For 15 crystals of space group P4/mmm that contain fluorine, the Debye temperature, mean nearest-neighbour distance and elastic constant C11 were calculated with PET-MAD-S 1.6 in UPET and are given in the table.

```json
[
  {"crystal": "KWN2F", "elastic Debye temperature (K)": 561.48, "mean nearest-neighbour distance (Å)": 2.163, "C11 (GPa)": 505},
  {"crystal": "K2PdF4", "elastic Debye temperature (K)": 250.85, "mean nearest-neighbour distance (Å)": 2.197, "C11 (GPa)": 50},
  {"crystal": "CsTlF2", "elastic Debye temperature (K)": 156.94, "mean nearest-neighbour distance (Å)": 2.904, "C11 (GPa)": 43},
  {"crystal": "RbWN2F", "elastic Debye temperature (K)": 529.28, "mean nearest-neighbour distance (Å)": 2.180, "C11 (GPa)": 468},
  {"crystal": "CsKF2", "elastic Debye temperature (K)": 203.18, "mean nearest-neighbour distance (Å)": 2.864, "C11 (GPa)": 41},
  {"crystal": "HfTeF2", "elastic Debye temperature (K)": 294.14, "mean nearest-neighbour distance (Å)": 2.254, "C11 (GPa)": 220},
  {"crystal": "GaH2F", "elastic Debye temperature (K)": 562.26, "mean nearest-neighbour distance (Å)": 1.764, "C11 (GPa)": 158},
  {"crystal": "CsNaF2", "elastic Debye temperature (K)": 230.24, "mean nearest-neighbour distance (Å)": 2.794, "C11 (GPa)": 51},
  {"crystal": "CuPbPF", "elastic Debye temperature (K)": 253.17, "mean nearest-neighbour distance (Å)": 2.278, "C11 (GPa)": 73},
  {"crystal": "ScH2F", "elastic Debye temperature (K)": 522.44, "mean nearest-neighbour distance (Å)": 1.964, "C11 (GPa)": 116},
  {"crystal": "InH2F", "elastic Debye temperature (K)": 363.75, "mean nearest-neighbour distance (Å)": 1.941, "C11 (GPa)": 132},
  {"crystal": "CsWN2F", "elastic Debye temperature (K)": 495.47, "mean nearest-neighbour distance (Å)": 2.215, "C11 (GPa)": 429},
  {"crystal": "CsRbMg2F6", "elastic Debye temperature (K)": 431.69, "mean nearest-neighbour distance (Å)": 2.220, "C11 (GPa)": 122},
  {"crystal": "BaSrF4", "elastic Debye temperature (K)": 334.31, "mean nearest-neighbour distance (Å)": 2.561, "C11 (GPa)": 106},
  {"crystal": "SrCdF4", "elastic Debye temperature (K)": 304.48, "mean nearest-neighbour distance (Å)": 2.386, "C11 (GPa)": 136}
]
```

Of all entries, CsTlF2 has the largest mean nearest-neighbour distance (2.904 Å) and GaH2F the smallest mean nearest-neighbour distance (1.764 Å). Crystals with a larger mean nearest-neighbour distance tend to have a lower Debye temperature. Compared with K2PdF4, BaSrF4 goes against the tendency. Its mean nearest-neighbour distance is larger (2.561 Å against 2.197 Å), but its Debye temperature is higher (334.31 K against 250.85 K). A similar exception appears for RbWN2F relative to InH2F. Its mean nearest-neighbour distance is larger (2.180 Å against 1.941 Å), while its Debye temperature is higher (529.28 K against 363.75 K). A similar mean nearest-neighbour distance does not imply a similar Debye temperature: HfTeF2 and CsWN2F have mean nearest-neighbour distances of 2.254 Å and 2.215 Å but Debye temperatures of 294.14 K and 495.47 K. Replacing one element by the next in its group increases the mean nearest-neighbour distance each time: KWN2F 2.163 Å, RbWN2F 2.180 Å, CsWN2F 2.215 Å.